Each row is one of 18 crystals of three elements. The columns give elastic constant C44, transverse speed of sound and volume per atom. Every value was calculated with rigid-ion Morse, using LAMMPS.

\begin{tabular}{lrrr}
\hline
crystal & C44 (GPa) & transverse speed of sound (km/s) & volume per atom (Å³) \\
\hline
CaZn3O4 (P-43m) & 28.2 & 2.04 & 13.12 \\
SnSiO4 (F-43m) & 36.7 & 3.00 & 22.53 \\
Ca2ZnO3 (P-3m1) & 82.3 & 3.50 & 12.05 \\
MgGeO3 (R-3) & 63.9 & 4.34 & 9.93 \\
MgSiO3 (R3c) & 77.3 & 4.99 & 8.90 \\
MgZn5O6 (P31m) & 42.4 & 2.66 & 11.70 \\
Zn2GeO4 (I-42d) & 67.9 & 2.75 & 12.05 \\
SrTiO3 (cubic perovskite) & 125.9 & 4.37 & 12.07 \\
Mg5CoO6 (P3m1) & 40.4 & 3.04 & 12.05 \\
SiSn3O8 (R-3) & 100.6 & 4.03 & 10.28 \\
Sr3ZnO4 (Pm-3m) & 34.0 & 2.97 & 15.65 \\
Ca3MgO4 (P4/mmm) & 52.1 & 4.55 & 12.79 \\
ZrNiO3 (R-3) & 54.3 & 3.40 & 11.75 \\
MgTiO3 (R-3) & 56.6 & 4.57 & 10.57 \\
Mg4ZnO5 (I4/mmm) & 108.4 & 4.91 & 9.43 \\
SrZrO3 (cubic perovskite) & 71.9 & 4.39 & 14.38 \\
MgTiO3 (cubic perovskite) & 111.1 & 5.34 & 11.07 \\
ZrSiO4 (F-43m) & 29.0 & 2.95 & 24.38 \\
\hline
\end{tabular}

For elastic constant C44, SrTiO3 leads with 125.9 GPa. CaZn3O4 comes last with 28.2 GPa. The transverse speed of sound and the elastic constant C44 tend to rise together. Crystals with a higher transverse speed of sound mostly have a higher elastic constant C44. Compare MgSiO3 with SrTiO3. The transverse speed of sound of MgSiO3 is higher, at 4.99 km/s against 4.37 km/s. The elastic constant C44 of MgSiO3 is lower, at 77.3 GPa against 125.9 GPa. This breaks the trend. SrTiO3 and SrZrO3 have nearly the same transverse speed of sound: 4.37 km/s and 4.39 km/s. Their elastic constants C44 differ clearly: 125.9 GPa and 71.9 GPa.